# Results for crystals that contain hydrogen: density and volume per atom

This page collects calculated density and volume per atom for 8 crystals that contain hydrogen. The calculations used PBE as implemented in VASP 6.6.1. Mean atomic masses come directly from the formulas, not from the calculations.

```
crystal            density (g/cm³)  volume per atom (Å³)  mean atomic mass (u)
MoH6 (Pm-3m)                   5.0                   4.9                 14.57
SnH3 (ReO3 type)               3.2                  15.6                 30.43
Al8H (P3m1)                    2.6                  15.3                 24.10
VH (P4/nmm)                    5.5                   7.9                 25.98
Hf3H (Pm-3n)                  11.7                  19.1                134.12
SmH3 (Cu3Au type)              6.4                   9.9                 38.35
CdH2 (P4/nmm)                  5.2                  12.1                 38.14
SnH2 (C2/m)                    5.4                  12.5                 40.24
```

Across the table the density ranges from 2.6 g/cm³ for Al8H to 11.7 g/cm³ for Hf3H. The mean atomic mass and the density tend to rise together: where the mean atomic mass is higher, the density is usually higher. CdH2 goes against this tendency. Its mean atomic mass is higher than that of VH (38.14 u against 25.98 u), yet its density is lower (5.2 g/cm³ against 5.5 g/cm³). CdH2 is less dense than VH even though its atoms are heavier. They take up more room, with a volume per atom of 12.1 Å³ against 7.9 Å³. Since density is mean atomic mass divided by volume per atom, this accounts for the difference.